## Films that contain zirconium: calculated work function and density of states near the Fermi level

The values in the table below are the work function and density of states near the Fermi level of 7 films that contain zirconium, calculated with PBE using VASP.

\begin{tabular}{lrrrr}
\hline
crystal & crystal structure & film & work function (eV) & DOS within 0.2 eV of the Fermi level (states/eV per atom) \\
\hline
ZrTaIr2Si2(100) & Pmn2\_1 & 5.8 Å & 4.54 & 0.9 \\
ZrNiGe2(100) & Pmn2\_1 & 7.9 Å & 4.07 & 0.5 \\
ZrHf3CdPt(100) & – & 12 Å, Zr at the surface & 3.97 & 1.3 \\
ZrHfN2(11-20) & P-6m2 & 7.9 Å & 3.83 & 0.5 \\
Zr2Ta5B7(110) & – & 11 Å, Zr at the surface & 3.43 & 0.4 \\
ZrWN2(11-20) & P-6m2 & 5.5 Å & 3.18 & 0.2 \\
Zr2HfCN2(001) & Immm & 14.7 Å & 2.43 & 0.3 \\
\hline
\end{tabular}

ZrTaIr2Si2(100) comes out with the largest work function in the table (4.54 eV), and Zr2HfCN2(001) with the smallest work function (2.43 eV). The density of states near the Fermi level follows the work function fairly well, in the sense that crystals whose work function is larger mostly have a higher density of states near the Fermi level too. ZrTaIr2Si2(100) and ZrHf3CdPt(100) go against the trend. With a work function of 4.54 eV, ZrTaIr2Si2(100) lies above ZrHf3CdPt(100) at 3.97 eV, while its density of states near the Fermi level is lower, at 0.9 states/eV per atom against 1.3 states/eV per atom. The 3 crystals that contain nitrogen have a mean work function of 3.15 eV, while the others average 4.00 eV.